### Computed density, elastic constant C44, Young's modulus and elastic constant C12, crystals of space group P6/mmm that contain silver

This table holds density, elastic constant C44, Young's modulus and elastic constant C12 of 7 crystals of space group P6/mmm that contain silver, each computed with MACE-MPA-0 using MACE 0.3.16.

```
crystal   density (g/cm³)  C44 (GPa)  Young's modulus (GPa)  C12 (GPa)
LaAg3Si2             7.15       33.7                   49.9       82.7
GdAg3Si2             7.68       34.2                   83.1       65.7
YAg3Si2              6.78       33.4                   89.3       74.0
In2Ni3Ag             8.20       32.8                   91.2       83.1
CoCu2Ag              7.34       26.2                   91.2       87.9
LaAl3Ag2             6.01       49.4                  111.7       54.3
CoAgRu2              8.99       32.9                  127.6      110.0
```

- As a rule, though not without exceptions, a crystal with a higher elastic constant C12 has a lower elastic constant C44.
- LaAg3Si2 and YAg3Si2 run against this: LaAg3Si2 has the higher elastic constant C12 (82.7 GPa against 74.0 GPa), yet its elastic constant C44 is higher, 33.7 GPa against 33.4 GPa.
- The elastic constant C12 is highest for CoAgRu2 and lowest for LaAl3Ag2, at 110.0 GPa and 54.3 GPa.